For 10 crystals that contain bismuth, we collect here the minimum direct gap and density as obtained from PBE calculations carried out in CP2K 2026.2. Note that the mean atomic mass is determined by the composition, not by the calculations.

```json
[
  {"crystal": "Zr2Co2BiSb", "structure": "R3m", "mean atomic mass (u)": 105.18, "minimum direct gap (eV)": 1.0, "density (g/cm³)": 8.897},
  {"crystal": "KHf2BiO6", "structure": "P4/mmm", "mean atomic mass (u)": 70.11, "minimum direct gap (eV)": 2.7, "density (g/cm³)": 8.398},
  {"crystal": "BiHS", "structure": "P4/nmm", "mean atomic mass (u)": 80.68, "minimum direct gap (eV)": 1.1, "density (g/cm³)": 7.705},
  {"crystal": "ScBiTeO2", "structure": "I4mm", "mean atomic mass (u)": 82.71, "minimum direct gap (eV)": 1.5, "density (g/cm³)": 7.301},
  {"crystal": "TiZnBi2", "structure": "P3m1", "mean atomic mass (u)": 132.80, "minimum direct gap (eV)": 0.8, "density (g/cm³)": 6.939},
  {"crystal": "ScAlBi2O6", "structure": "P-6m2", "mean atomic mass (u)": 58.59, "minimum direct gap (eV)": 1.5, "density (g/cm³)": 6.826},
  {"crystal": "NaBiSeS", "structure": "R3m", "mean atomic mass (u)": 85.75, "minimum direct gap (eV)": 1.5, "density (g/cm³)": 5.461},
  {"crystal": "Sr2NbBiO6", "structure": "Pmm2", "mean atomic mass (u)": 57.31, "minimum direct gap (eV)": 2.0, "density (g/cm³)": 5.359},
  {"crystal": "Al3BiO6", "structure": "Cm", "mean atomic mass (u)": 38.59, "minimum direct gap (eV)": 0.4, "density (g/cm³)": 5.343},
  {"crystal": "LiBiI4", "structure": "Imma", "mean atomic mass (u)": 120.59, "minimum direct gap (eV)": 1.6, "density (g/cm³)": 4.813}
]
```

In terms of density, the table spans from LiBiI4, at 4.813 g/cm³, up to Zr2Co2BiSb, at 8.897 g/cm³. The mean atomic mass does not follow the density in any recognizable way across these crystals.